The table lists the ionisation energy, electron affinity and minimum direct gap of 11 films that contain chlorine, calculated with PBE in CP2K. Before the property calculations, each structure was relaxed with PBEsol.

```
crystal            crystal structure    film  ionisation energy (eV)  electron affinity (eV)  minimum direct gap (eV)
ZnCl2(100)                    Pna2_1   9.6 Å                   7.101                   3.857                      3.2
GaCl2(001)                      Pnna   4.7 Å                   6.850                   2.721                      4.1
PbHCl(11-20)                P6_3/mmc   5.9 Å                   4.113                   3.484                      0.6
Na3Ag2Cl5(010)                  Immm   8.3 Å                   5.129                   2.978                      2.2
LiAgCl2(10-10)                  R-3m   6.5 Å                   5.971                   4.582                      1.4
RbCl(001)                  rock salt   9.8 Å                   5.962                   1.155                      4.8
Rb4HCl3(110)                  P4/mmm   9.7 Å                   3.876                   0.855                      3.3
CuCl(10-10)                 wurtzite   9.7 Å                   5.378                   4.115                      1.3
Li2BrCl(11-20)                  P3m1  16.0 Å                   7.360                   2.147                      5.2
Na4TlBrCl4(11-20)               R-3m   4.1 Å                   6.318                   2.136                      4.2
Li2HCl(11-20)                   R-3m   8.3 Å                   5.447                   1.807                      3.6
```

The largest minimum direct gap in the table belongs to Li2BrCl(11-20) (5.2 eV), the smallest minimum direct gap to PbHCl(11-20) (0.6 eV). A larger minimum direct gap mostly goes with a smaller electron affinity, though not in every case. Li2BrCl(11-20) runs against this trend: its minimum direct gap is larger than that of Rb4HCl3(110) (5.2 eV against 3.3 eV), yet its electron affinity is larger (2.147 eV against 0.855 eV).